**Lattice parameter a and density in a set of crystals of the Cu3Au type**

Using Quantum ESPRESSO 7.5 at the PBEsol level, I obtained the lattice parameter a and density for 10 crystals of the Cu3Au type, as tabulated below. Note on the mass column: these values follow from the formulas and were not computed.

| crystal | a (Å) | mean atomic mass (u) | density (g/cm³) |
|---|---|---|---|
| TaAg3 | 4.095 | 126 | 12.20 |
| Hf3Ti | 4.334 | 146 | 11.90 |
| Fe3Pd | 3.673 | 68 | 9.18 |
| AlNi3 | 3.520 | 51 | 7.73 |
| Fe3Si | 3.524 | 49 | 7.42 |
| CaSn3 | 4.683 | 99 | 6.41 |
| Sr3La | 5.707 | 100 | 3.59 |
| Mg3In | 4.450 | 47 | 3.54 |
| SrCa3 | 5.571 | 52 | 2.00 |
| CaLi3 | 4.739 | 15 | 0.95 |

As a rule, though not without exceptions, the crystals with a higher density are those whose lattice parameter a is smaller. An exception: TaAg3 has a higher density than AlNi3 (12.20 g/cm³ against 7.73 g/cm³), yet its lattice parameter a of 4.095 Å is larger than the 3.520 Å of AlNi3. I find a mean lattice parameter a of 4.998 Å for the 3 crystals that contain calcium, and of 4.186 Å for all others. I find a similar density for Sr3La and Mg3In, 3.59 g/cm³ against 3.54 g/cm³, while the lattice parameter a separates them clearly, 5.707 Å against 4.450 Å.